Table of minimum optical phonon frequency and Debye temperature for crystals that contain magnesium

The following table collects the calculated minimum optical phonon frequency and Debye temperature of 12 crystals that contain magnesium. The calculations were carried out in UPET at the PET-OMat-S level.

| crystal | structure | min. optical phonon at Γ (cm⁻¹) | elastic Debye temperature (K) |
|---|---|---|---|
| MgSnS2 | P4/mmm | 54.4 | 343.37 |
| GdMgFe4 | F-43m | 128.7 | 335.21 |
| Mg3Sn | P6_3/mmc | 74.9 | 237.65 |
| Mg3ZnSe4 | Pm-3m | -28.7 | 350.73 |
| Y4MgScIr2 | R-3m | -42.7 | 209.00 |
| MgCo4NiO8 | F-43m | 180.8 | 513.57 |
| MgCdNi4O8 | I-4m2 | 121.7 | 456.69 |
| Mg3CdSi2Ge2N8 | P1 | 125.2 | 664.80 |
| MgCuSe2 | R3m | 49.0 | 179.68 |
| MgFePd | Imma | 83.5 | 345.82 |
| MgSiAsP | I2_12_12_1 | 93.7 | 383.25 |
| Mg3ZnO4 | Pm-3m | 179.0 | 752.89 |

Of all crystals listed, MgCo4NiO8 has the highest minimum optical phonon frequency (180.8 cm⁻¹) and Y4MgScIr2 the lowest (-42.7 cm⁻¹). The minimum optical phonon frequency and the Debye temperature tend to rise together across the table. A counterexample is provided by GdMgFe4 and Mg3ZnSe4. The minimum optical phonon frequency is 128.7 cm⁻¹ for GdMgFe4 and -28.7 cm⁻¹ for Mg3ZnSe4, so that of GdMgFe4 is higher. The Debye temperature is 335.21 K for GdMgFe4 and 350.73 K for Mg3ZnSe4, so that of GdMgFe4 is lower. Although the minimum optical phonon frequency of MgCo4NiO8 (180.8 cm⁻¹) is close to that of Mg3ZnO4 (179.0 cm⁻¹), their Debye temperature differs markedly: 513.57 K against 752.89 K. The mean minimum optical phonon frequency is 160.5 cm⁻¹ over the 3 crystals that contain oxygen and 59.8 cm⁻¹ over the remaining ones. A negative entry in the table is to be read as an imaginary frequency. It follows that the corresponding structure does not represent a stable form.